### Table of mean nearest-neighbour distance, lattice parameter c and lattice parameter b for crystals of space group Cmmm

The table below gives the mean nearest-neighbour distance, lattice parameter c and lattice parameter b of 9 crystals of space group Cmmm, calculated with HSE03 in the unnamed plane-wave code.

| crystal | mean nearest-neighbour distance (Å) | c (Å) | b (Å) |
|---|---|---|---|
| AlWO4 | 1.90 | 2.82 | 6.63 |
| ZrNb3C4 | 2.24 | 3.19 | 9.01 |
| HfTi2N | 2.10 | 3.04 | 8.42 |
| ZrHf3C4 | 2.32 | 3.29 | 9.31 |
| HfW2N | 2.14 | 3.10 | 8.18 |
| ZrTa3C4 | 2.23 | 3.18 | 9.00 |
| AlWSe4 | 2.47 | 3.59 | 8.96 |
| ZrTi3C4 | 2.18 | 3.12 | 8.82 |
| HfMo2N | 2.14 | 3.13 | 8.22 |

Crystals with a larger lattice parameter c tend, on the whole, to have a larger mean nearest-neighbour distance as well. An exception can be seen in HfMo2N, whose lattice parameter c (3.13 Å) is larger than that of ZrTi3C4 (3.12 Å), while its mean nearest-neighbour distance (2.14 Å) is smaller than that of ZrTi3C4 (2.18 Å). The largest mean nearest-neighbour distance belongs to AlWSe4 (2.47 Å), and the smallest mean nearest-neighbour distance to AlWO4 (1.90 Å).